# Computed ionisation energy, minimum direct gap and electron affinity across films with (100) faces

Below are 7 films with (100) faces with their ionisation energy, minimum direct gap and electron affinity, as calculated using VASP with r2SCAN. The crystal structures had been relaxed with LDA before these calculations.

| crystal | crystal structure | film | ionisation energy (eV) | minimum direct gap (eV) | electron affinity (eV) |
|---|---|---|---|---|---|
| NaAlSi(100) | P4/nmm | 8.1 Å | 3.4 | 0.4 | 3.22 |
| YSc5N6(100) | C2/m | 9.6 Å | 3.4 | 0.9 | 2.79 |
| Si3Ge(100) | C2/m | 18.9 Å, H-capped | 4.8 | 1.0 | 3.79 |
| Ga2S3(100) | Imm2 | 12.6 Å | 6.2 | 2.3 | 3.95 |
| SnO2(100) | I4_1/amd | 4.0 Å | 7.7 | 2.4 | 5.26 |
| Al3As2P(100) | I-4m2 | 3.9 Å | 6.0 | 2.5 | 3.66 |
| TiSnO4(100) | I-4m2 | 5.7 Å | 6.6 | 2.7 | 4.04 |

Electron affinity ranges from 2.79 eV for YSc5N6(100) up to 5.26 eV for SnO2(100). Where electron affinity is larger, ionisation energy is usually higher too. One exception: Si3Ge(100) has the larger electron affinity (3.79 eV against 3.66 eV for Al3As2P(100)), yet its ionisation energy (4.8 eV) is lower than that of Al3As2P(100) (6.0 eV).